# Results for crystals that contain cobalt: density of states near the Fermi level and maximum atomic spin moment

Calculations with OFR2 in VASP 6.6.1 give the density of states near the Fermi level and maximum atomic spin moment of 8 crystals that contain cobalt. The table collects the results. The geometries were not relaxed with the same method. They had been relaxed with r2SCAN in advance.

| crystal | structure | DOS within 0.2 eV of the Fermi level (states/eV per atom) | max. spin moment of an atom (μB) |
|---|---|---|---|
| TaAlCo2 | Heusler | 0.233 | 1.05 |
| AlCo5Si4 | P4/mmm | 0.383 | 0.80 |
| CoCu7 | P-6m2 | 0.502 | 1.45 |
| Co2B | I4/mcm | 0.816 | 1.17 |
| Co7W | Fm-3m | 0.870 | 2.02 |
| Co5Ni4 | I4/mmm | 1.009 | 1.74 |
| FeCo4Ni4 | I4/mmm | 1.013 | 2.74 |
| Fe7Co | Fm-3m | 1.118 | 2.66 |

On the whole, the maximum atomic spin moment is larger where the density of states near the Fermi level is higher. This is a tendency, not a law. AlCo5Si4 is an exception. Its density of states near the Fermi level is higher than that of TaAlCo2 (0.383 states/eV per atom against 0.233 states/eV per atom). Yet its maximum atomic spin moment, 0.80 μB, is smaller than that of TaAlCo2, 1.05 μB. The crystals Co5Ni4 and FeCo4Ni4 have almost equal density of states near the Fermi level (1.009 states/eV per atom and 1.013 states/eV per atom). Yet their maximum atomic spin moment is clearly different (1.74 μB and 2.74 μB).